**Films that contain aluminium: band gap and electron affinity**

This log entry collects the band gap and electron affinity of 8 films that contain aluminium, calculated at the PBE0@PBE level in GPAW. No relaxation was part of these runs. The structures had already been relaxed with r2SCAN.

| crystal | crystal structure | film | band gap (eV) | electron affinity (eV) |
|---|---|---|---|---|
| Al2BAsP2(100) | Imm2 | 5.5 Å | 1.586 | 4.578 |
| AlIn2AsP2(010) | Cm | 6.2 Å | 1.954 | 4.103 |
| AlGaIn4N6(010) | Cm | 5.1 Å | 1.978 | 4.027 |
| Al2SiGeO7(010) | Cm | 3.9 Å | 3.763 | 3.691 |
| Al2GaAs3(11-20) | P3m1 | 8.0 Å | 2.455 | 3.551 |
| Al2Se3(010) | Cc | 13.4 Å | 3.601 | 3.462 |
| AlGaIn2P4(010) | Cm | 8.1 Å | 2.727 | 3.450 |
| Al2GaInN4(010) | Cm | 6.5 Å | 3.425 | 3.292 |

Crystals with a larger electron affinity tend to have a smaller band gap, though not in every case. Not every pair follows the tendency. The electron affinity of Al2SiGeO7(010) is larger than that of AlGaIn2P4(010) (3.691 eV versus 3.450 eV), while its band gap of 3.763 eV is larger than the 2.727 eV of AlGaIn2P4(010). Those that contain arsenic, 3 in number, average an electron affinity of 4.077 eV. For the other crystals the mean is 3.584 eV.